The following data cover 10 crystals of space group Cm. Their formation energies were calculated with PBEsol, using VASP. The mean atomic mass is not a calculated result but follows from the formula.

| crystal | mean atomic mass (u) | formation energy (eV/atom) |
|---|---|---|
| Sc3AlO6 | 25.8 | -3.40 |
| BaSr3Mg2P3Cl3 | 54.0 | -1.35 |
| Sc4AlGaIn2N8 | 38.6 | -1.14 |
| Al3InSe6 | 67.0 | -0.69 |
| Al2Co4SiGe3 | 53.6 | -0.42 |
| Ni2SbAs | 78.5 | -0.31 |
| Ta3AlCo6Ir2 | 109.0 | -0.27 |
| Ge5Te4S | 90.6 | -0.12 |
| AlGa3Bi2As2 | 100.5 | -0.09 |
| Si4Ge2Pb3C5 | 67.1 | 0.50 |

The values of formation energy span the interval between Sc3AlO6, with -3.40 eV/atom, and Si4Ge2Pb3C5, with 0.50 eV/atom. On the whole, a higher formation energy goes with a higher mean atomic mass. Si4Ge2Pb3C5 is an exception: its formation energy is higher than that of Ta3AlCo6Ir2 (0.50 eV/atom against -0.27 eV/atom), yet its mean atomic mass is lower (67.1 u against 109.0 u). For the 3 crystals that contain germanium, the formation energy averages -0.01 eV/atom. The remaining entries average -1.04 eV/atom.